Computed elastic constant C13, density and shear modulus in crystals of space group R-3m

The elastic constant C13, density and shear modulus shown below were computed for 12 crystals of space group R-3m using PBEsol in the unnamed code.

```
crystal   C13 (GPa)  density (g/cm³)  shear modulus (GPa)
Mg3ZnO4       80.24            4.447               102.19
ScVN2        159.34            5.385               191.94
MgGeN2        53.73            5.482               152.84
SrNiCl6       21.39            3.215                 9.61
Ti3N2        127.50            5.213                98.87
In4C3         55.72            7.031                55.91
Ti3Co4Ag     140.81            8.017                46.87
TaVC2        189.08           10.737               231.25
Hf2Al3Pd      88.56            9.034                85.11
Sn2TeS3       23.15            5.005                19.67
YHfC2        115.13            8.739               116.12
Y4Se3         57.66            5.655                36.44
```

On the whole, the elastic constant C13 is higher where the shear modulus is higher, although the trend is not strict. An example of an exception is provided by MgGeN2 and Ti3Co4Ag. The shear modulus is higher for MgGeN2 (152.84 GPa) than for Ti3Co4Ag (46.87 GPa), but the elastic constant C13 is lower for MgGeN2, at 53.73 GPa against 140.81 GPa.